### Calculated Poisson's ratio, lattice parameter a and shear modulus for crystals with the Heusler structure

Below are the Poisson's ratio, lattice parameter a and shear modulus of 19 crystals with the Heusler structure. Each value comes from a MACE-MPA-0 calculation carried out in MACE 0.3.16.

| crystal | Poisson's ratio | a (Å) | shear modulus (GPa) |
|---|---|---|---|
| Ca2LiGa | 0.19 | 7.48 | 20 |
| MnCo2Sb | 0.35 | 5.99 | 56 |
| NbAlMo2 | 0.45 | 6.38 | 17 |
| VMn2Si | 0.30 | 5.68 | 105 |
| MnGaNi2 | 0.37 | 5.82 | 45 |
| Li2LaGa | 0.28 | 6.87 | 27 |
| LuMgZn2 | 0.25 | 6.77 | 37 |
| Li2MgPb | 0.27 | 6.86 | 13 |
| MnNi2Sn | 0.37 | 6.07 | 42 |
| Al2CoCu | 0.34 | 5.79 | 61 |
| Al2CoPt | 0.39 | 5.94 | 42 |
| Al2FeCo | 0.22 | 5.71 | 121 |
| Al2RhRu | 0.23 | 6.00 | 139 |
| TiZn2Ni | 0.35 | 6.00 | 42 |
| PrMg2Cd | 0.23 | 7.28 | 28 |
| Al2CuIr | 0.40 | 5.99 | 41 |
| Al2CuRh | 0.37 | 5.97 | 46 |
| CrGaCo2 | 0.33 | 5.73 | 65 |
| AlFe2W | 0.31 | 5.84 | 105 |

The largest lattice parameter a belongs to Ca2LiGa (7.48 Å) and the smallest to VMn2Si (5.68 Å). On the whole, the shear modulus is lower where the lattice parameter a is larger, although the rule is not strict. One exception is Al2RhRu, which has a larger lattice parameter a than MnGaNi2 (6.00 Å against 5.82 Å) but a higher shear modulus (139 GPa against 45 GPa). The comparison of MnNi2Sn with Al2RhRu shows that a similar lattice parameter a (6.07 Å and 6.00 Å) does not imply a similar shear modulus (42 GPa and 139 GPa). The 3 crystals that contain lithium have a mean lattice parameter a of 7.07 Å, against 6.06 Å for the others.